Calculated band gap on the k-point mesh, formation energy and net spin moment per atom of crystals that contain chromium

For 16 crystals that contain chromium, the band gap on the k-point mesh, formation energy and net spin moment per atom were calculated with PBE+U, using VASP. The results are collected in the following table. Zero stands for any gap under 0.1 eV. These calculations said nothing about whether all the crystals could actually be made, and several existed only on paper.

```
crystal      structure  gap on the k-point mesh (eV)  formation energy (eV/atom)  net moment per atom (μB)
Li3CrAl2O6      P2_1/c                          2.86                      −2.709                      0.25
Li3CrAg2F8        R-3m                          2.56                      −2.565                      0.21
ZnCr4FeO8           Cm                          2.45                      −2.222                      0.00
Ta2Mn2Cr2O9       C2/c                          1.77                      −2.616                      1.20
Cr3CoO6             Pc                          1.76                      −2.070                      0.30
Li4TiCrO6           C2                          1.22                      −2.615                      0.17
V3Cr2O9             Cc                          1.10                      −2.191                      0.64
LiLaCrO4        P4/nmm                          0.96                      −2.753                      0.00
LiCrBiO4        P4_322                          0.95                      −1.853                      0.29
CaCr2Ni2O8          P1                          0.61                      −1.828                      0.46
ZrCr4Pb5O15       Cmm2                          0.60                      −1.979                      0.00
ZnCrCdO4        P4_322                          0.58                      −1.714                      0.29
Cr3Fe2PdO8        C2/m                          0.00                      −1.851                      1.14
Cr3Ga2InO9        Cmcm                          0.00                      −2.048                      0.60
Ba5Cr4CoO14      P-3m1                          0.00                      −2.548                      0.38
EuCr4Al8        I4/mmm                          0.00                      −0.115                      0.30
```

The highest formation energy in the table was that of EuCr4Al8, −0.115 eV/atom, and the lowest was that of LiLaCrO4, −2.753 eV/atom. Crystals with a larger band gap on the k-point mesh tended to have a lower formation energy.

An exception was found in LiCrBiO4 and Ba5Cr4CoO14. Although the band gap on the k-point mesh was larger for LiCrBiO4 (0.95 eV) than for Ba5Cr4CoO14 (0.00 eV), the formation energy of LiCrBiO4 was higher: −1.853 eV/atom against −2.548 eV/atom. A further exception was ZnCr4FeO8. Its band gap on the k-point mesh (2.45 eV) was larger than that of LiLaCrO4 (0.96 eV), yet its formation energy (−2.222 eV/atom) was higher than the −2.753 eV/atom found for LiLaCrO4. Splitting the table into the 5 crystals that contain lithium and the rest gave mean values of the formation energy of −2.499 eV/atom and −1.926 eV/atom, respectively.